This screening covers 7 films that contain nitrogen. For each crystal, the electron affinity, ionisation energy and minimum direct gap were computed at the HSEsol level using the unnamed plane-wave code. The atomic positions and cell shapes were taken from a prior PBE relaxation.

| crystal | crystal structure | film | electron affinity (eV) | ionisation energy (eV) | minimum direct gap (eV) |
|---|---|---|---|---|---|
| Sc3AlN4(010) | C2/m | 7.8 Å | 2.344 | 4.01 | 1.66 |
| YScIn2N4(11-20) | – | 7 Å, Y at the surface | 2.693 | 4.76 | 2.11 |
| ScInN2(11-20) | – | 7 Å, Sc at the surface | 2.994 | 5.27 | 2.39 |
| La4Se3N2(100) | Pnnm | 7.2 Å | 3.520 | 5.67 | 2.19 |
| ScAlIn2N4(010) | Cm | 5.2 Å | 3.607 | 5.28 | 1.70 |
| Al9SbAs2N6(100) | – | 10 Å, Sb at the surface | 3.651 | 5.64 | 2.02 |
| BN(110) | zinc blende | 9.0 Å | 3.916 | 7.57 | 4.11 |

Sorting by ionisation energy roughly sorts the crystals by electron affinity as well. Where the ionisation energy is higher, the electron affinity is usually larger. The trend does not hold for La4Se3N2(100) and ScAlIn2N4(010). La4Se3N2(100) has a higher ionisation energy than ScAlIn2N4(010) (5.67 eV and 5.28 eV). Its electron affinity of 3.520 eV is still smaller than the 3.607 eV of ScAlIn2N4(010).

4 crystals in the table contain scandium. Their mean ionisation energy is 4.83 eV. The remaining crystals average 6.29 eV. Of all crystals listed, BN(110) has the highest ionisation energy (7.57 eV). Sc3AlN4(010) has the lowest ionisation energy (4.01 eV).